# Computed values of maximum gap near the Fermi level and maximum atomic spin moment for point defects in crystals that contain nitrogen

For 13 point defects in crystals that contain nitrogen, the table gives the maximum gap near the Fermi level and maximum atomic spin moment as calculated with SCAN in VASP. The geometries come from an earlier relaxation with r2SCAN.

| crystal | crystal structure | defect | max. gap near the Fermi level (eV) | max. spin moment of an atom (μB) |
|---|---|---|---|---|
| Si3N4 | P31c | Zn-doped, cell of 28 atoms | 4.512 | 0.40 |
| AlN | wurtzite | 5.56% C | 3.501 | 0.32 |
| B6PN5 | R3 | O-doped, cell of 48 atoms | 2.762 | 0.41 |
| Si5GeN8 | Pm | 12.5% C | 2.326 | 0.39 |
| ScAlN2 | R3m | Al vacancy, cell of 27 atoms | 1.784 | 0.56 |
| NaNO2 | Imm2 | 25% C | 1.528 | 0.29 |
| SiGe5N8 | Pm | 20% In | 1.509 | 0.27 |
| Li5NCl2 | R-3m | C-doped, cell of 32 atoms | 1.433 | 0.36 |
| GeN2 | Pa-3 | O-doped, cell of 24 atoms | 1.247 | 0.56 |
| Hf3N4 | I-43d | N interstitial, cell of 29 atoms | 1.169 | 0.25 |
| AlGaIn2N4 | I-4 | 12.5% Cd | 0.986 | 0.17 |
| ScAl2InN4 | P3m1 | Sc vacancy, cell of 31 atoms | 0.940 | 0.57 |
| TaNO | P2_1/c | P-doped, cell of 24 atoms | 0.686 | 0.29 |

The table shows no clear relation between maximum atomic spin moment and maximum gap near the Fermi level. The largest maximum atomic spin moment in the table belongs to the Sc vacancy in ScAl2InN4, the smallest maximum atomic spin moment to AlGaIn2N4 with 12.5% Cd.